# Calculated distance to the site's neighbours and maximum atomic spin moment for point defects in crystals that contain oxygen

The table lists distance to the site's neighbours and maximum atomic spin moment for 15 point defects in crystals that contain oxygen. All values were calculated at the optPBE-vdW level with VASP.

```
crystal   crystal structure                      defect  mean distance to neighbours (Å)  max. spin moment of an atom (μB)
SrO               rock salt  As-doped, cell of 32 atoms                           2.8578                              0.31
La2O3                 P-3m1   V-doped, cell of 45 atoms                           2.5683                              1.74
AlAgO2               Pna2_1   P-doped, cell of 32 atoms                           2.3391                              0.18
BaAl2O4              P6_322                    8.33% Pb                           2.1658                              0.18
ZnO                wurtzite  Rh-doped, cell of 36 atoms                           2.1511                              2.10
MgO               rock salt  Co-doped, cell of 54 atoms                           2.1497                              2.53
ScVO4                I4_1/a  In-doped, cell of 24 atoms                           2.1049                              0.48
CaSiO3     cubic perovskite  Bi-doped, cell of 40 atoms                           2.0667                              0.29
InGaZnO4                R3m  Cr-doped, cell of 28 atoms                           2.0649                              2.84
BaFeO3             P6_3/mmc  Mn-doped, cell of 30 atoms                           1.9375                              3.65
Y2ZnNiO6                R-3  Al-doped, cell of 40 atoms                           1.9332                              0.26
WO3                  P4/nmm  Rh-doped, cell of 32 atoms                           1.9048                              0.89
SiO2                  I-42d                    6.25% Fe                           1.7961                              3.08
CaWO4                I4_1/a   V-doped, cell of 24 atoms                           1.7438                              0.17
Li3PO4               Pmn2_1   N-doped, cell of 32 atoms                           1.6252                              0.52
```

We see no clear pattern between maximum atomic spin moment and distance to the site's neighbours in this set. The maximum atomic spin moment ranges from 0.17 μB for V-doped CaWO4 to 3.65 μB for Mn-doped BaFeO3.